Table of band gap, electron affinity and ionisation energy for films with (110) faces that contain chlorine

The following table gives band gap, electron affinity and ionisation energy for 15 films with (110) faces that contain chlorine, as calculated by VASP at the HSE06 level. Crystal structures were relaxed with PBEsol before these calculations.

\begin{tabular}{lrrrrr}
\hline
crystal & crystal structure & film & band gap (eV) & electron affinity (eV) & ionisation energy (eV) \\
\hline
Cu2Ag3Cl5(110) & – & 10 Å, Cu at the surface & 2.2 & 4.705 & 6.9 \\
PbCl2(110) & fluorite & 7.3 Å & 4.1 & 3.036 & 7.1 \\
NaLiCl2(110) & P4/mmm & 13.4 Å & 6.6 & 1.104 & 7.7 \\
Cs2WI2Cl4(110) & – & 7 Å, I at the surface & 0.3 & 4.495 & 4.8 \\
Cu5Br2Cl3(110) & – & 9 Å, Br at the surface & 2.6 & 3.674 & 6.2 \\
CsCl(110) & rock salt & 7.3 Å & 5.1 & 1.174 & 6.3 \\
Cs2WBr2Cl4(110) & – & 7 Å, Br at the surface & 0.5 & 4.350 & 4.8 \\
CuCl(110) & zinc blende & 11.2 Å & 3.1 & 3.507 & 6.6 \\
Cs2TiBr2Cl4(110) & Imm2 & 18.0 Å & 2.9 & 3.965 & 6.9 \\
Mg3ClF5(110) & – & 10 Å, Cl at the surface & 4.2 & 3.159 & 7.4 \\
Cu5I2Cl3(110) & – & 9 Å, I at the surface & 2.0 & 3.419 & 5.4 \\
Cs2WCl4F2(110) & – & 7 Å, F at the surface & 0.8 & 3.291 & 4.1 \\
Cu5Cl3F2(110) & – & 9 Å, F at the surface & 2.1 & 3.864 & 6.0 \\
AgCl(110) & rock salt & 15.4 Å & 2.4 & 4.054 & 6.5 \\
Cs2Ga2Br3Cl3(110) & Fmm2 & 7.5 Å & 3.7 & 2.544 & 6.2 \\
\hline
\end{tabular}

Among the crystals listed, electron affinity is largest for Cu2Ag3Cl5(110) and smallest for NaLiCl2(110), with 4.705 eV and 1.104 eV respectively. In most cases, the larger the electron affinity, the smaller the band gap. One exception: electron affinity is 3.965 eV for Cs2TiBr2Cl4(110) and 3.291 eV for Cs2WCl4F2(110), while band gap is 2.9 eV for Cs2TiBr2Cl4(110) and 0.8 eV for Cs2WCl4F2(110), so the band gap of Cs2TiBr2Cl4(110) is larger despite its larger electron affinity.